Comparing maximum gap near the Fermi level and defect formation energy across point defects in crystals that contain tellurium

Here, 9 point defects in crystals that contain tellurium are listed with their maximum gap near the Fermi level and defect formation energy. Each value was computed with rev-vdW-DF2 in CP2K 2026.2.

```json
[
  {"crystal": "WMoTe2Se2", "crystal structure": "P3m1", "defect": "W-on-Te antisite (next to 3 Mo), cell of 24 atoms", "max. gap near the Fermi level (eV)": 0.482, "defect formation energy (eV)": 4.7},
  {"crystal": "WMo3Te6Se2", "crystal structure": "Pmm2", "defect": "Te interstitial, cell of 25 atoms", "max. gap near the Fermi level (eV)": 0.213, "defect formation energy (eV)": 4.2},
  {"crystal": "Mo2Te3Se", "crystal structure": "P3m1", "defect": "Mo-on-Te antisite (site 3 of 3), cell of 24 atoms", "max. gap near the Fermi level (eV)": 0.263, "defect formation energy (eV)": 3.7},
  {"crystal": "W2TeSe3", "crystal structure": "P3m1", "defect": "Se vacancy (site 3 of 3), cell of 23 atoms", "max. gap near the Fermi level (eV)": 0.416, "defect formation energy (eV)": 3.4},
  {"crystal": "Ge2PbTe2Se", "crystal structure": "P3m1", "defect": "Te vacancy (6-fold site), cell of 23 atoms", "max. gap near the Fermi level (eV)": 0.396, "defect formation energy (eV)": 2.3},
  {"crystal": "SnPbTeSe", "crystal structure": "R3m", "defect": "Sn vacancy, cell of 27 atoms", "max. gap near the Fermi level (eV)": 0.478, "defect formation energy (eV)": 1.7},
  {"crystal": "Ge2BiSb3Te8", "crystal structure": "Pm", "defect": "Te vacancy (site 6 of 8), cell of 27 atoms", "max. gap near the Fermi level (eV)": 0.203, "defect formation energy (eV)": 1.4},
  {"crystal": "SnSb2Te4", "crystal structure": "R-3m", "defect": "Sb vacancy, cell of 27 atoms", "max. gap near the Fermi level (eV)": 0.407, "defect formation energy (eV)": 1.1},
  {"crystal": "ScGe2SbTe5", "crystal structure": "P3m1", "defect": "Sc-on-Sb antisite, cell of 36 atoms", "max. gap near the Fermi level (eV)": 0.632, "defect formation energy (eV)": -2.6}
]
```

The Sc-on-Sb antisite in ScGe2SbTe5 has a maximum gap near the Fermi level of 0.632 eV. This is the largest maximum gap near the Fermi level in the table. The Te vacancy in Ge2BiSb3Te8 has the smallest maximum gap near the Fermi level, at 0.203 eV. Knowing the defect formation energy of a crystal in this table does not help much to guess its maximum gap near the Fermi level. All defects here carry no charge. The energies refer to atoms exchanged with the pure elements.